The maximum gap near the Fermi level, change in volume per atom and distance to the site's neighbours given here for 10 point defects in crystals that contain zinc are computed values. They come from r2SCAN calculations carried out with VASP.

```
crystal     crystal structure                      defect  max. gap near the Fermi level (eV)  change in volume (%)  mean distance to neighbours (Å)
ZnSiO3                    R3m                     4.76% N                               1.538                   0.2                             1.81
MgZn3Cd4O8                 Pm                      25% Ga                               0.516                  −3.2                             1.91
ZnO               zinc blende                      3.7% N                               0.829                  −0.1                             1.94
MgZnCdO3               P2_1/m  Cu-doped, cell of 24 atoms                               1.034                  −2.4                             2.22
Mg7ZnO8                  P2/m                    6.25% Cl                               3.877                   7.0                             2.36
ZnBeSi2As4                I-4  Ga-doped, cell of 32 atoms                               1.385                   0.0                             2.45
ZnCdTe2                  P3m1                    5.56% As                               1.237                  −1.6                             2.47
ZnS               zinc blende  Te-doped, cell of 32 atoms                               2.466                   2.7                             2.56
Zn2GaCuS4               I-42m                    6.25% Br                               1.327                   2.7                             2.62
MgZn2Te3                 P3m1  La-doped, cell of 24 atoms                               1.588                   3.9                             3.07
```

Sorting by maximum gap near the Fermi level roughly sorts the crystals by change in volume per atom as well. Where the maximum gap near the Fermi level is larger, the change in volume per atom is usually larger. Compare ZnSiO3 with 4.76% N with Zn2GaCuS4 with 6.25% Br. The maximum gap near the Fermi level is 1.538 eV for ZnSiO3 with 4.76% N and 1.327 eV for Zn2GaCuS4 with 6.25% Br. The change in volume per atom, however, is 0.2 % for ZnSiO3 with 4.76% N and 2.7 % for Zn2GaCuS4 with 6.25% Br, so that of ZnSiO3 with 4.76% N is smaller. The maximum gap near the Fermi level of Mg7ZnO8 with 6.25% Cl is the largest in this set, at 3.877 eV. At the other end, MgZn3Cd4O8 with 25% Ga has a maximum gap near the Fermi level of 0.516 eV. Splitting the table helps here. The 3 crystals that contain cadmium average 0.929 eV in maximum gap near the Fermi level, and the rest average 1.859 eV.